### Data on net spin moments per atom for crystals of four elements

Using FLEUR at the PW91 level, we calculated the net spin moments per atom of 14 crystals of four elements. The table summarizes the results. All structures had been relaxed with PBEsol prior to these calculations. The column of mean atomic mass is derived from the formula alone.

| crystal | structure | mean atomic mass (u) | net moment per atom (μB) |
|---|---|---|---|
| Hf2NbMoO8 | Amm2 | 56 | 0.14 |
| MnFeW2Si4 | Pmm2 | 74 | 0.21 |
| V2SnPbH2 | Pmm2 | 72 | 0.42 |
| SrMnPbBi | I4/mmm | 140 | 0.97 |
| MnFeNi5Pt | Immm | 75 | 1.21 |
| EuZnCdP2 | P3m1 | 78 | 1.40 |
| AlCoNiRh | I-4m2 | 62 | 0.51 |
| Fe2CoNi2Pt3 | Pmmm | 109 | 1.28 |
| FeNi5PdRe | P4/mmm | 80 | 0.56 |
| Fe3Ag4Pd3Pt2 | P2/m | 109 | 0.94 |
| TiRu2BiO6 | R3 | 55 | 0.10 |
| MnAlAgPt | F-43m | 96 | 0.98 |
| Al4CoCu2Ir | P4mm | 61 | 0.07 |
| MnGaAgPt | F-43m | 107 | 0.99 |

The largest net spin moment per atom belongs to EuZnCdP2 (1.40 μB), the smallest to Al4CoCu2Ir (0.07 μB). Crystals with a larger net spin moment per atom tend to have a higher mean atomic mass as well. The trend does not hold for EuZnCdP2 and SrMnPbBi. Although the net spin moment per atom of EuZnCdP2 is larger (1.40 μB versus 0.97 μB), its mean atomic mass, 78 u, is lower than that of SrMnPbBi, 140 u. The comparison of MnFeNi5Pt with Fe3Ag4Pd3Pt2 shows the same kind of deviation, as MnFeNi5Pt has a larger net spin moment per atom, 1.21 μB compared with 0.94 μB, and nevertheless a lower mean atomic mass, 75 u compared with 109 u. The net spin moment per atom of SrMnPbBi, 0.97 μB, is close to that of MnAlAgPt, 0.98 μB. Their mean atomic masses, 140 u and 96 u, are not.

Some of the crystals considered here are hypothetical, and calculations of this type cannot show whether they can be prepared.